Calculations with r2SCAN in VASP give the defect formation energy, maximum shift of a host atom and maximum gap near the Fermi level for each of the 10 point defects in crystals that contain phosphorus in the table.

```
crystal     crystal structure                                                     defect  defect formation energy (eV)  max. shift of a host atom (Å)  max. gap near the Fermi level (eV)
GaAlP2                   P3m1                         P-on-Al antisite, cell of 36 atoms                         3.432                           0.07                               0.575
Sr3P4                    Fdd2                  P vacancy (8-fold site), cell of 27 atoms                         1.845                           0.13                               0.880
Al3GaP4                    Cm           Ga-on-P antisite (site 2 of 4), cell of 32 atoms                         3.702                           0.14                               0.580
Al2Ga3InP6               Pmm2           Ga-on-P antisite (site 1 of 6), cell of 24 atoms                         2.875                           0.16                               0.331
B6P                      R-3m                  B vacancy (next to 6 B), cell of 27 atoms                         4.727                           0.26                               0.737
Ag5PS4Cl2                Amm2                          Ag interstitial, cell of 37 atoms                         1.841                           0.28                               1.458
Al4AsP3                    Pm                  P vacancy (site 1 of 3), cell of 31 atoms                         4.906                           0.32                               0.912
Al5SbAs3P                  Cm  Al vacancy (next to 1 As, 2 P and 1 Sb), cell of 29 atoms                         4.177                           0.69                               0.945
CuAgPO4                P2_1/c                         Ag-on-P antisite, cell of 28 atoms                         9.741                           0.79                               1.543
BPO4                      I-4                           P interstitial, cell of 31 atoms                         5.412                           0.83                               1.944
```

The maximum gap near the Fermi level mostly follows the maximum shift of a host atom: crystals with a larger maximum shift of a host atom generally show a larger maximum gap near the Fermi level. An exception can be seen in the Ga-on-P antisite in Al2Ga3InP6 and the P vacancy in Sr3P4. With a maximum shift of a host atom of 0.16 Å against 0.13 Å, the Ga-on-P antisite in Al2Ga3InP6 has the larger maximum shift of a host atom, and still its maximum gap near the Fermi level is smaller: 0.331 eV against 0.880 eV for the P vacancy in Sr3P4. No crystal in the table has a maximum shift of a host atom above that of the P interstitial in BPO4, which is 0.83 Å, and none has one below that of the P-on-Al antisite in GaAlP2, which is 0.07 Å. Averaged over the 3 crystals that contain gallium, the maximum shift of a host atom comes to 0.12 Å, compared with 0.47 Å for the rest. The defects are neutral, and their energies are for atoms exchanged with the pure elements.